### Results for crystals that contain indium: formation energy and bulk modulus

The table covers 8 crystals that contain indium. Their formation energy and bulk modulus were obtained from calculations with PBEsol in GPAW.

| crystal | structure | formation energy (eV/atom) | bulk modulus (GPa) |
|---|---|---|---|
| InN | NiAs type | 0.33 | 168 |
| YInN2 | P4/mmm | -0.82 | 164 |
| In4PN3 | P-43m | 0.07 | 112 |
| Al2InP3 | Imm2 | -0.46 | 80 |
| InCuSn2P4 | I-4 | -0.12 | 74 |
| Lu2MgIn | Heusler | -0.28 | 61 |
| GaInSbAs | Pmm2 | -0.14 | 54 |
| InMo3Te3 | P6_3/m | -0.23 | 43 |

In the table, YInN2 has the lowest formation energy, -0.82 eV/atom, and InN the highest, 0.33 eV/atom. Formation energy and bulk modulus show no consistent trend with respect to each other here.